# A table of volume per atom, formation energy, density and minimum direct gap for crystals that contain aluminium

I calculated the volume per atom, formation energy, density and minimum direct gap of 17 crystals that contain aluminium with revPBE. The program used was SIESTA. The results are collected in the table.

```
crystal    structure  volume per atom (Å³)  formation energy (eV/atom)  density (g/cm³)  minimum direct gap (eV)
Li2AlAgN2     Pmn2_1                  11.2                      -0.391              4.4                     0.34
AlIn3N4        P-43m                  14.9                      -0.225              5.9                     0.49
YScAlN3         I4mm                  12.2                      -1.450              4.6                     0.63
AlBiO3      P6_3/mmc                  13.6                      -1.745              6.9                     1.62
AlGaIn2O6         R3                  11.3                      -1.768              6.2                     1.78
AlGa5N6           Cm                  11.9                      -0.654              5.4                     2.03
Al6GaP7          R3m                  21.3                      -0.619              2.5                     2.21
GaAlN2          R-3m                   9.3                      -0.597              5.6                     2.49
ScAlN2          R-3m                  10.1                      -1.537              4.1                     2.61
GaAlN2          P3m1                  11.4                      -0.928              4.5                     2.72
ScAlGa2N4      P-42m                  12.4                      -0.946              4.5                     2.73
MgAl2C2        P-3m1                  11.8                      -0.102              2.9                     2.92
AlGa3O6           R3                  10.0                      -1.933              5.5                     2.92
La2YAlO6        Amm2                  14.8                      -3.222              5.5                     3.03
ScAlN2          P3m1                  12.8                      -1.532              3.3                     3.24
LuTa2AlO8         P2                  11.8                      -2.912              8.1                     3.81
YAlO3       P6_3/mmc                  12.2                      -3.128              4.5                     3.81
```

The table spans values of the volume per atom from 9.3 Å³ to 21.3 Å³. The top value is found for Al6GaP7. The bottom value is found for GaAlN2 (R-3m). Knowing the density of a crystal in this table does not help much to guess its volume per atom. Density is the mean atomic mass divided by the volume per atom. With the mass in u and the volume in Å³, we multiply by 1.6605 to get g/cm³. GaAlN2 (R-3m) and La2YAlO6 have nearly the same density, 5.6 g/cm³ and 5.5 g/cm³. Their volume per atom, however, is clearly different: 9.3 Å³ against 14.8 Å³.

Some of these crystals exist only on paper. Calculations like ours cannot show whether all of them can be made.